Using FLEUR at the WC level, we have calculated the densities of states near the Fermi level of 13 crystals of three elements, and the table below sets them side by side. Before these calculations were made, the crystal structures had been relaxed with a different method, PBE+D3(BJ). The column for the mean atomic mass requires no calculation, as it is given by the formula of each crystal.

| crystal | mean atomic mass (u) | DOS within 0.2 eV of the Fermi level (states/eV per atom) |
|---|---|---|
| PtTeS (R3m) | 118.2 | 0.613 |
| VInTe4 (P-6m2) | 112.7 | 0.759 |
| In3Sb2N (Immm) | 100.3 | 0.336 |
| ReSeS (R3m) | 99.1 | 0.672 |
| NbWSe4 (P-6m2) | 98.8 | 0.462 |
| VAlTe4 (P-6m2) | 98.1 | 0.574 |
| ZrSnSe4 (P2/m) | 87.6 | 0.249 |
| PtIrO4 (P-3m1) | 75.2 | 0.442 |
| NbSeS (P6_3mc) | 68.0 | 0.907 |
| NbSeS (R3m) | 68.0 | 0.886 |
| Nb2SeS3 (P3m1) | 60.2 | 0.881 |
| NbMoS4 (P2/m) | 52.8 | 0.508 |
| TiSnS4 (P2/m) | 49.1 | 0.176 |

Of the crystals in the table, NbSeS (P6_3mc) has the highest density of states near the Fermi level, 0.907 states/eV per atom, and TiSnS4 the lowest, 0.176 states/eV per atom. Within this set of crystals, the mean atomic mass and the density of states near the Fermi level vary without any clear connection between them. For the 5 crystals that contain niobium, the mean density of states near the Fermi level is 0.729 states/eV per atom, and for all the others it is 0.478 states/eV per atom.